The table below lists the net spin moment per atom, Fermi velocity and degree of spin polarisation near the Fermi level of 15 crystals of space group R-3m, calculated with PBE in VASP. The mean atomic mass is derived from the formula alone and is included for reference.

```json
[
  {"crystal": "MgCoO2", "net moment per atom (μB)": 0.75, "mean Fermi velocity (×10⁵ m/s)": 1.174, "degree of spin polarisation (%)": 100, "mean atomic mass (u)": 28.81},
  {"crystal": "MgCuO2", "net moment per atom (μB)": 0.25, "mean Fermi velocity (×10⁵ m/s)": 1.321, "degree of spin polarisation (%)": 100, "mean atomic mass (u)": 29.96},
  {"crystal": "Al3Co", "net moment per atom (μB)": 0.14, "mean Fermi velocity (×10⁵ m/s)": 5.196, "degree of spin polarisation (%)": 22, "mean atomic mass (u)": 34.97},
  {"crystal": "MnCoO2", "net moment per atom (μB)": 0.50, "mean Fermi velocity (×10⁵ m/s)": 0.923, "degree of spin polarisation (%)": 100, "mean atomic mass (u)": 36.47},
  {"crystal": "KTiS2", "net moment per atom (μB)": 0.24, "mean Fermi velocity (×10⁵ m/s)": 1.958, "degree of spin polarisation (%)": 60, "mean atomic mass (u)": 37.77},
  {"crystal": "NaVSe2", "net moment per atom (μB)": 0.50, "mean Fermi velocity (×10⁵ m/s)": 0.866, "degree of spin polarisation (%)": 100, "mean atomic mass (u)": 57.97},
  {"crystal": "FeNi3", "net moment per atom (μB)": 1.11, "mean Fermi velocity (×10⁵ m/s)": 2.664, "degree of spin polarisation (%)": 71, "mean atomic mass (u)": 57.98},
  {"crystal": "PrCuO2", "net moment per atom (μB)": 0.50, "mean Fermi velocity (×10⁵ m/s)": 0.574, "degree of spin polarisation (%)": 100, "mean atomic mass (u)": 59.11},
  {"crystal": "MnCu", "net moment per atom (μB)": 1.37, "mean Fermi velocity (×10⁵ m/s)": 3.245, "degree of spin polarisation (%)": 31, "mean atomic mass (u)": 59.24},
  {"crystal": "NaDyS2", "net moment per atom (μB)": 1.25, "mean Fermi velocity (×10⁵ m/s)": 0.582, "degree of spin polarisation (%)": 100, "mean atomic mass (u)": 62.40},
  {"crystal": "CrCuSe2", "net moment per atom (μB)": 0.76, "mean Fermi velocity (×10⁵ m/s)": 4.071, "degree of spin polarisation (%)": 72, "mean atomic mass (u)": 68.37},
  {"crystal": "Co2NiIr", "net moment per atom (μB)": 1.14, "mean Fermi velocity (×10⁵ m/s)": 2.699, "degree of spin polarisation (%)": 45, "mean atomic mass (u)": 92.19},
  {"crystal": "CaSm", "net moment per atom (μB)": 3.32, "mean Fermi velocity (×10⁵ m/s)": 0.881, "degree of spin polarisation (%)": 77, "mean atomic mass (u)": 95.22},
  {"crystal": "CeY", "net moment per atom (μB)": 0.44, "mean Fermi velocity (×10⁵ m/s)": 1.706, "degree of spin polarisation (%)": 40, "mean atomic mass (u)": 114.51},
  {"crystal": "GdY", "net moment per atom (μB)": 3.64, "mean Fermi velocity (×10⁵ m/s)": 2.528, "degree of spin polarisation (%)": 20, "mean atomic mass (u)": 123.08}
]
```

The 4 crystals that contain oxygen have a mean degree of spin polarisation near the Fermi level of 100 %, compared with 58 % for the rest. Sorting the table by degree of spin polarisation near the Fermi level shows the Fermi velocity generally decreasing, with some exceptions. The tendency does not hold for CrCuSe2 and CeY. The degree of spin polarisation near the Fermi level is 72 % for CrCuSe2 and 40 % for CeY, while the Fermi velocity is 4.071 ×10⁵ m/s and 1.706 ×10⁵ m/s respectively, so the Fermi velocity of CrCuSe2 is higher.